The table lists maximum atomic spin moment and gap between filled and empty levels for 9 point defects in crystals that contain oxygen, all calculated with HISS in the unnamed plane-wave code. The crystal structures were relaxed beforehand with another method, r2SCAN.

| crystal | crystal structure | defect | max. spin moment of an atom (μB) | gap between filled and empty levels (eV) |
|---|---|---|---|---|
| CoMoTeO6 | – | Co vacancy, sheet, cell of 35 atoms | 3.2 | 2.20 |
| Nb2Cu3O8 | P-1 | Ti-doped, cell of 26 atoms | 0.8 | 2.09 |
| NiMoO4 | P2/c | Fe-doped, cell of 24 atoms | 3.5 | 1.81 |
| TiO2 | rutile | 6.25% Br | 0.7 | 1.22 |
| Ba2LaRuO6 | P-1 | Cl-doped, cell of 40 atoms | 2.0 | 0.93 |
| CuScO2 | P6_3/mmc | middle pair of P dopants, cell of 32 atoms | 0.3 | 0.64 |
| ZnGeO3 | Pnma | Ga-doped, cell of 40 atoms | 0.2 | 0.15 |
| Ba4Zr3O10 | I4/mmm | Na-doped, cell of 34 atoms | 0.2 | 0.00 |
| SrTiO3 | I4/mcm | As-doped, cell of 40 atoms | 0.5 | 0.00 |

On the whole, the crystals with a larger maximum atomic spin moment are also those with a larger gap between filled and empty levels, with some exceptions. As-doped SrTiO3 runs against this: its maximum atomic spin moment is larger than that of Ga-doped ZnGeO3 (0.5 μB against 0.2 μB), yet its gap between filled and empty levels, 0.00 eV, is smaller than the 0.15 eV of Ga-doped ZnGeO3.